Computed band gaps of crystals of space group C2

The band gaps given here for 10 crystals of space group C2 were obtained by calculation, using AM05 as implemented in VASP. Before these calculations, all structures were relaxed with a different method, PBE. The mean atomic mass needs no calculation. It is given by the formula of each crystal.

```
crystal       band gap (eV)  mean atomic mass (u)
Si2GeO6                 4.4                  25.0
SiGeO4                  4.0                  27.5
Li4AlGa2InO8            2.8                  27.3
Ge4Se5S3                1.8                  65.1
K2Hg3Ge2S8              1.6                  72.1
Pb4Te2SeS               0.6                 149.4
MgZn3Cd2O6              0.6                  45.1
GaAgSeS                 0.5                  72.2
TaNbP2                  0.0                  84.0
Nb4AsP3                 0.0                  67.4
```

Averaged over the 4 crystals that contain germanium, the band gap is 3.0 eV. For the remaining crystals the mean is 0.8 eV. Crystals with a higher mean atomic mass mostly have a smaller band gap, though not in every case. Not every pair follows the trend. Pb4Te2SeS, whose mean atomic mass is higher than that of Nb4AsP3 (149.4 u versus 67.4 u), has a band gap of 0.6 eV, which is larger than the 0.0 eV found for Nb4AsP3.